## Crystals of space group I-42d that contain selenium: minimum direct gap and lattice parameter a

We calculated the minimum direct gap and lattice parameter a for 7 crystals of space group I-42d that contain selenium, using PBE in Quantum ESPRESSO 7.5, and collected the results in the table that follows.

\begin{tabular}{lrr}
\hline
crystal & minimum direct gap (eV) & a (Å) \\
\hline
SiSe2 & 2.5 & 5.981 \\
GeSe2 & 1.7 & 6.066 \\
SnSe2 & 1.3 & 6.289 \\
MnCdSe2 & 1.2 & 6.026 \\
HfSe2 & 2.3 & 6.262 \\
AlCuSe2 & 0.8 & 5.649 \\
GaAgSe2 & 0.2 & 6.047 \\
\hline
\end{tabular}

Of all the crystals here, the lattice parameter a is largest for SnSe2 (6.289 Å) and smallest for AlCuSe2 (5.649 Å). If you try to line up the lattice parameters a against the minimum direct gaps, no clear pattern comes out for these crystals. MnCdSe2 and GaAgSe2 have nearly the same lattice parameter a, 6.026 Å and 6.047 Å, yet their minimum direct gaps are clearly apart, at 1.2 eV and 0.2 eV.